The table below lists the formation energy, density and volume per atom of 10 crystals that contain bismuth, as calculated with PBEsol in VASP. Unlike the other columns, the mean atomic mass is obtained directly from the composition.

```
crystal           formation energy (eV/atom)  mean atomic mass (u)  density (g/cm³)  volume per atom (Å³)
LaScTiBiO6 (Pm)                      −2.8752                 53.67              6.3                14.062
BaBiO3 (P2_1/c)                      −1.9405                 78.86              8.0                16.392
Ru2BiAsO6 (R3)                       −0.9388                 58.20              8.4                11.546
BaSr3Hg2Bi4 (Cm)                     −0.7101                163.73              7.6                35.736
LuBiSb (C2)                          −0.5617                168.57             10.4                27.033
KLaBi (Imm2)                         −0.4034                129.00              5.9                36.371
Ni6BiSb5 (R32)                       −0.2727                 97.49              9.4                17.189
Cu2BiS3 (P2_1/c)                     −0.2281                 72.04              5.7                20.884
InBi (P2_1/m)                         0.0349                161.90              9.2                29.196
In3Ag5Bi4 (Pmm2)                      0.0814                143.31              9.9                23.919
```

The volumes per atom range from 11.546 Å³ for Ru2BiAsO6 to 36.371 Å³ for KLaBi. When the crystals are compared in pairs, the one with the larger volume per atom usually also has the higher mean atomic mass. A counterexample is KLaBi, whose volume per atom (36.371 Å³) is larger than that of LuBiSb (27.033 Å³) but whose mean atomic mass (129.00 u) is lower than the value for LuBiSb (168.57 u). Separating the 3 crystals that contain oxygen from the others gives mean volumes per atom of 14.000 Å³ and 27.190 Å³, respectively.